Crystals that contain hydrogen: Young's modulus and bulk modulus

This table lists the Young's modulus and bulk modulus of 19 crystals that contain hydrogen, which I calculated with PET-MAD-S 1.6 in UPET. Unlike the other columns, the mean atomic mass needs no calculation beyond the formula.

| crystal | structure | Young's modulus (GPa) | bulk modulus (GPa) | mean atomic mass (u) |
|---|---|---|---|---|
| KHBr2 | I4/mcm | 20.06 | 13.7 | 50 |
| ZnH8Br2N4 | C2/m | 33.62 | 23.9 | 19 |
| Ba2HI2F | P-4m2 | 39.52 | 27.5 | 91 |
| PdSnH6 | R-3 | 42.25 | 29.7 | 29 |
| Cs2CdPbH6 | Fm-3m | 47.61 | 30.0 | 59 |
| Ba4HCl4F3 | I-42m | 48.47 | 41.7 | 62 |
| Ba4H3Cl4F | I-42m | 49.53 | 37.1 | 59 |
| YH2F | P4/mmm | 55.47 | 49.5 | 27 |
| SrAgHSe | P4/nmm | 63.32 | 47.3 | 69 |
| Sr2PH | P4/mmm | 68.42 | 41.9 | 52 |
| La4HN3F2 | Pm | 72.07 | 85.7 | 64 |
| GaIn2H9 | P-3m1 | 74.90 | 53.4 | 26 |
| LiPbH3 | cubic perovskite | 78.08 | 47.7 | 43 |
| YZrHCl | R3m | 93.13 | 65.6 | 54 |
| Cu2PdH2 | I4/mmm | 102.59 | 137.1 | 47 |
| Mg2Zn2HF7 | Cm | 111.11 | 91.9 | 26 |
| ZrTiH2 | Pm | 118.67 | 103.8 | 35 |
| LiCuH2 | P4/mmm | 120.23 | 80.7 | 18 |
| ScZrH4 | R-3m | 152.03 | 89.2 | 23 |

Crystals with a higher Young's modulus mostly have a higher bulk modulus as well. This does not hold for LiCuH2 and Cu2PdH2: LiCuH2 has the higher Young's modulus of the two, 120.23 GPa against 102.59 GPa, and still the lower bulk modulus, 80.7 GPa against 137.1 GPa. Sr2PH and YH2F also go against the tendency. Sr2PH has the higher Young's modulus (68.42 GPa against 55.47 GPa), yet its bulk modulus of 41.9 GPa is lower than that of YH2F, which is 49.5 GPa. The mean bulk modulus comes to 86.2 GPa over the 3 crystals that contain zirconium, and to 52.4 GPa over all others.